# Calculated bulk modulus and longitudinal speed of sound of crystals that contain scandium

For 9 crystals that contain scandium we calculated the bulk modulus and longitudinal speed of sound with SevenNet-0+D3(BJ) in SevenNet, and the results are in the table below. The mean atomic mass is simply derived from the formula, so it does not depend on the calculations.

```
crystal     structure  bulk modulus (GPa)  longitudinal speed of sound (km/s)  mean atomic mass (u)
YScN2          P4/mmm               196.4                               8.022                    40
ScInSiGeO7         P1               138.1                               6.768                    34
Sc3BiO6            R3               144.6                               6.226                    44
YScInN3          Cmmm               184.7                               7.008                    48
YScInN3          Cmcm               180.0                               6.897                    48
ScAl6InN8        R-3m               221.8                               9.044                    27
YScGaN3          P3m1               207.3                               7.271                    41
ScGaIn2O6         R-3               171.1                               6.425                    44
Sc2CdO4        spinel               140.3                               6.564                    38
```

The bulk modulus ranges from 138.1 GPa for ScInSiGeO7 up to 221.8 GPa for ScAl6InN8. There is a rough trend that the bulk modulus is higher where the longitudinal speed of sound is higher.

The trend breaks for ScInSiGeO7 and Sc3BiO6. ScInSiGeO7 has a longitudinal speed of sound of 6.768 km/s and Sc3BiO6 one of 6.226 km/s, yet the bulk modulus is 138.1 GPa for ScInSiGeO7 and 144.6 GPa for Sc3BiO6, so lower for ScInSiGeO7. The mean bulk modulus is 148.5 GPa for the 4 crystals that contain oxygen and 198.0 GPa for all other crystals in the table.